## Computed mean nearest-neighbour distance, ionisation energy, surface energy and electron affinity for films with (0001) faces

Values for mean nearest-neighbour distance, ionisation energy, surface energy and electron affinity of 10 films with (0001) faces come from PBE calculations run in VASP 6.6.1.

```
crystal       crystal structure    film  mean nearest-neighbour distance (Å)  ionisation energy (eV)  surface energy (J/m²)  electron affinity (eV)
Si3N4(0001)              P6_3/m   4.4 Å                                 1.68                    5.84                    2.8                   4.623
SiO2(0001)               P3_221   7.3 Å                                 1.59                    8.43                    2.2                   4.918
Al2O3(0001)                R-3c   8.8 Å                                 1.81                    6.52                    1.5                   1.841
MgSiO3(0001)                R-3  13.7 Å                                 1.83                    5.11                    1.0                   1.059
MgSnO3(0001)                R-3  14.3 Å                                 2.03                    6.11                    0.8                   3.361
GeO2(0001)               P3_221   7.7 Å                                 1.77                    8.21                    0.8                   5.603
MgO(0001)              P6_3/mmc  12.7 Å                                 2.03                    5.52                    0.8                   2.196
TiNiO3(0001)                R-3   9.2 Å                                 1.87                    5.34                    0.7                   4.844
SnO2(0001)               P3_221   8.5 Å                                 1.98                    7.49                    0.4                   5.760
Te(0001)                 P3_121   6.0 Å                                 3.10                    5.64                    0.2                   5.232
```

Crystals with a higher surface energy mostly have a smaller mean nearest-neighbour distance. MgSiO3(0001) and GeO2(0001) go against this: MgSiO3(0001) has the higher surface energy (1.0 J/m² vs 0.8 J/m²), yet its mean nearest-neighbour distance is larger (1.83 Å vs 1.77 Å). MgSnO3(0001) is likewise an exception. Compared with TiNiO3(0001), it has the higher surface energy (0.8 J/m² against 0.7 J/m²), while its mean nearest-neighbour distance (2.03 Å) is larger than that of TiNiO3(0001) (1.87 Å).